Table of minimum direct gap, electron affinity and ionisation energy for films with (001) faces

The table below gives minimum direct gap, electron affinity and ionisation energy for 14 films with (001) faces, all calculated with HSE06@PBE using GPAW 26.7.0. Structure relaxation was done earlier with PBEsol, and I kept those structures here.

| crystal | crystal structure | film | minimum direct gap (eV) | electron affinity (eV) | ionisation energy (eV) |
|---|---|---|---|---|---|
| NaMgAs(001) | P4/nmm | 14.2 Å | 1.70 | 1.70 | 3.39 |
| Zr3Si3Se4O8(001) | – | 8 Å, Se at the surface | 1.78 | 3.78 | 5.02 |
| SnO2(001) | rutile | 8.0 Å | 2.18 | 5.68 | 7.86 |
| Na4SnS4(001) | P-42_1c | 13.9 Å | 3.11 | 3.55 | 6.66 |
| Na3PSeS3(001) | – | 14 Å, Se at the surface | 3.23 | 3.20 | 6.44 |
| Li2PtF6(001) | P4_2/mnm | 18.3 Å | 4.62 | 3.93 | 8.53 |
| TaAlO4(001) | P2/c | 7.3 Å | 4.86 | 3.01 | 7.87 |
| ZrO2(001) | I4_1/amd | 10.7 Å | 5.31 | 1.99 | 7.15 |
| NbGaO4(001) | C2/m | 18.9 Å | 5.57 | 2.79 | 8.10 |
| HfO2(001) | rutile | 9.6 Å | 5.60 | 1.70 | 7.27 |
| CsCl(001) | rock salt | 3.5 Å | 5.62 | 1.05 | 6.66 |
| ZrGeO4(001) | I4_1/a | 13.2 Å | 5.96 | 2.92 | 8.84 |
| AlHO2(001) | Pa-3 | 9.5 Å | 6.00 | 2.27 | 8.27 |
| Al2SiO5(001) | Cmcm | 9.1 Å | 7.26 | 2.23 | 9.34 |

The largest minimum direct gap in the table belongs to Al2SiO5(001) (7.26 eV), the smallest to NaMgAs(001) (1.70 eV). On the whole, minimum direct gap rises with ionisation energy in this table, with some exceptions. Li2PtF6(001) does not fit the trend. Compared with CsCl(001), its ionisation energy is higher (8.53 eV against 6.66 eV), while its minimum direct gap is smaller (4.62 eV against 5.62 eV).